The table lists the bulk modulus and band gap of 7 crystals of two elements, calculated with PBE+D3(BJ) in the unnamed plane-wave code.

\begin{tabular}{lrr}
\hline
crystal & bulk modulus (GPa) & band gap (eV) \\
\hline
SiS2 (Ibam) & 12 & 2.64 \\
SiO2 (P4\_12\_12) & 17 & 5.65 \\
Rb2S (antifluorite) & 18 & 2.07 \\
Li2Te (antifluorite) & 30 & 2.40 \\
Li2Se (antifluorite) & 39 & 2.91 \\
HfB2 (AlB2 type) & 259 & 0.00 \\
TaC (rock salt) & 339 & 0.00 \\
\hline
\end{tabular}

The band gap mostly decreases as the bulk modulus increases, so a higher bulk modulus usually means a smaller band gap. The tendency does not hold for Li2Se and Rb2S. Although Li2Se has a higher bulk modulus, 39 GPa compared with 18 GPa, its band gap of 2.91 eV is larger than the 2.07 eV of Rb2S.